## Films with (111) faces that contain nickel: mean nearest-neighbour distance and maximum atomic spin moment

For 10 films with (111) faces that contain nickel, the mean nearest-neighbour distance and maximum atomic spin moment given below were calculated with PBE using VASP 6.6.1.

\begin{tabular}{lrrr}
\hline
crystal & film & mean nearest-neighbour distance (Å) & max. spin moment of an atom (μB) \\
\hline
Ni(111) & 12 Å, Ni at the surface & 2.471 & 0.70 \\
Co5Ni2(111) & 14 Å, Ni at the surface & 2.472 & 1.71 \\
Ni3Au2(111) & 10 Å, Au at the surface & 2.474 & 0.67 \\
Fe2Ni3Pd3(111) & 8 Å, Pd at the surface & 2.477 & 3.04 \\
FeNi2(111) & 12 Å, Fe at the surface & 2.487 & 2.59 \\
Fe5Ni9Pt6(111) & 10 Å, Pt at the surface & 2.495 & 2.98 \\
FeNi6Pt(111) & 8 Å, Fe at the surface & 2.498 & 3.08 \\
Ni2Cu3(111) & 10 Å, Ni at the surface & 2.514 & 0.37 \\
Fe3Ni3Pt2(111) & 9 Å, Ni at the surface & 2.524 & 2.87 \\
Ni3Cu3Pd2(111) & 8 Å, Cu at the surface & 2.548 & 0.60 \\
\hline
\end{tabular}

Among these crystals the mean nearest-neighbour distance is largest for Ni3Cu3Pd2(111) (2.548 Å) and smallest for Ni(111) (2.471 Å). Across the table, maximum atomic spin moment does not follow mean nearest-neighbour distance in any evident way. The mean nearest-neighbour distance of Ni3Au2(111) (2.474 Å) is close to that of Fe2Ni3Pd3(111) (2.477 Å), while the maximum atomic spin moment is 0.67 μB and 3.04 μB respectively.